# Table of density, formation energy and mean nearest-neighbour distance: crystals of four elements

VASP calculations with PBEsol gave the density, formation energy and mean nearest-neighbour distance of the 8 crystals of four elements set out in the table. No calculation was needed for the mean atomic mass, which is fixed by the formula.

```
crystal       structure  density (g/cm³)  formation energy (eV/atom)  mean nearest-neighbour distance (Å)  mean atomic mass (u)
GaBAsN              R3m             5.53                      -0.317                               1.7934                    42
KNb4O5F          P4/mmm             5.93                      -2.441                               2.1592                    46
Li4MgRh2Pb          R3m             6.32                      -0.236                               2.6774                    58
Si3Ge5SnPb           Cm             5.29                       0.110                               2.4521                    77
AlAuSeS      I2_12_12_1             6.32                      -0.515                               2.3493                    84
TiCoCuPt           P4mm            11.69                      -0.276                               2.4990                    91
Mg4Ag4BiSb3       P-43m             6.64                      -0.227                               2.8009                    92
MgPb2Se2S          P3m1             7.03                      -0.765                               2.8644                   105
```

- For mean nearest-neighbour distance, the extremes are MgPb2Se2S at 2.8644 Å and GaBAsN at 1.7934 Å, the former being the largest and the latter the smallest in the set.
- Mean atomic mass and mean nearest-neighbour distance broadly go together here: a higher mean atomic mass usually comes with a larger mean nearest-neighbour distance.
- It does not hold for AlAuSeS against Li4MgRh2Pb: mean atomic mass 84 u against 58 u, but mean nearest-neighbour distance 2.3493 Å against 2.6774 Å, so the mean nearest-neighbour distance of AlAuSeS is smaller.